The table lists 8 crystals that contain niobium with their density, formation energy and volume per atom. Every value comes from my RPBE calculations in Quantum ESPRESSO 7.5.

| crystal | structure | density (g/cm³) | formation energy (eV/atom) | volume per atom (Å³) |
|---|---|---|---|---|
| NbN | WC type | 8.03 | -0.99 | 11.052 |
| TaNbN2 | P-6m2 | 11.32 | -0.99 | 11.068 |
| TaNbP2 | Imm2 | 8.65 | -0.95 | 16.110 |
| TaNbP2 | P-6m2 | 8.62 | -0.95 | 16.172 |
| TaNbN | P3m1 | 11.51 | -0.72 | 13.846 |
| TaNbC2 | P-6m2 | 10.52 | -0.21 | 11.755 |
| NbRu | CsCl type | 9.95 | -0.18 | 16.189 |
| TaNbSb2 | Imm2 | 9.86 | -0.02 | 21.780 |

As far as I can see, formation energy and volume per atom tend to rise together here. Compare TaNbC2 with TaNbP2 (P-6m2). The formation energy of TaNbC2 is -0.21 eV/atom, that of TaNbP2 (P-6m2) -0.95 eV/atom, but the volume per atom of TaNbC2, 11.755 Å³, is smaller than that of TaNbP2 (P-6m2), 16.172 Å³. If I take only the 3 crystals that contain nitrogen, the formation energy averages -0.90 eV/atom. The others average -0.46 eV/atom.